### Point defects in crystals that contain aluminium: defect formation energy, maximum shift of a host atom, maximum gap near the Fermi level and maximum atomic spin moment

For 6 point defects in crystals that contain aluminium I calculated the defect formation energy, maximum shift of a host atom, maximum gap near the Fermi level and maximum atomic spin moment with r2SCAN, using GPAW. The results are in the table below.

\begin{tabular}{lrrrrrr}
\hline
crystal & crystal structure & defect & defect formation energy (eV) & max. shift of a host atom (Å) & max. gap near the Fermi level (eV) & max. spin moment of an atom (μB) \\
\hline
AlF3 & ReO3 type & Al vacancy, cell of 31 atoms & 19.478 & 0.007 & 8.0 & 0.343 \\
NaAlI4 & Pnma & I vacancy (site 1 of 3), cell of 23 atoms & 2.845 & 0.211 & 1.5 & 0.218 \\
AlP & wurtzite & Al-on-P antisite, cell of 36 atoms & 6.259 & 0.192 & 0.6 & 0.208 \\
AlGa2As3 & Imm2 & As vacancy (next to 1 Al and 3 Ga), cell of 29 atoms & 4.009 & 0.593 & 0.5 & 0.165 \\
Al2AsP & P-4m2 & As vacancy, cell of 31 atoms & 4.295 & 0.342 & 0.5 & 0.047 \\
Al2GaBAs4 & Pm & As vacancy (site 4 of 4), cell of 31 atoms & 3.461 & 0.648 & 0.4 & 0.073 \\
\hline
\end{tabular}

Maximum shift of a host atom ranges from 0.007 Å for the Al vacancy in AlF3 up to 0.648 Å for the As vacancy in Al2GaBAs4. Crystals with a larger maximum shift of a host atom mostly have a smaller maximum gap near the Fermi level, though not in every case.

The I vacancy in NaAlI4 does not fit the trend. Compared with the Al-on-P antisite in AlP, its maximum shift of a host atom is larger (0.211 Å against 0.192 Å), while its maximum gap near the Fermi level is larger (1.5 eV against 0.6 eV). The 3 crystals that contain arsenic have a mean maximum shift of a host atom of 0.528 Å. The others average 0.137 Å. Defect energies are for neutral defects, with atoms exchanged with the pure elements.